Computed band gaps for crystals of space group F-43m

Using r2SCAN in GPAW 26.7.0, we calculated the band gaps of 8 crystals of space group F-43m, and the results are listed below. For the record, PBEsol was used to relax the crystal structures before these values were calculated. Mean atomic mass needs no calculation of the crystal. It is fixed by the formula.

| crystal | band gap (eV) | mean atomic mass (u) |
|---|---|---|
| SrMgFeH6 | 2.11 | 19.31 |
| Zn4TeO7 | 0.24 | 41.76 |
| KCaHfNbO6 | 3.00 | 44.66 |
| AlMo4S8 | 0.00 | 51.33 |
| ZnCrFeCo | 0.00 | 58.04 |
| CsTlSnCl6 | 3.01 | 74.30 |
| In2AsP | 0.55 | 83.88 |
| MgAgPdSn | 0.00 | 89.33 |

Despite nearly matching band gap (3.00 eV for KCaHfNbO6, 3.01 eV for CsTlSnCl6), the two differ clearly in mean atomic mass, with 44.66 u and 74.30 u. No clear pattern connects band gap with mean atomic mass across the table.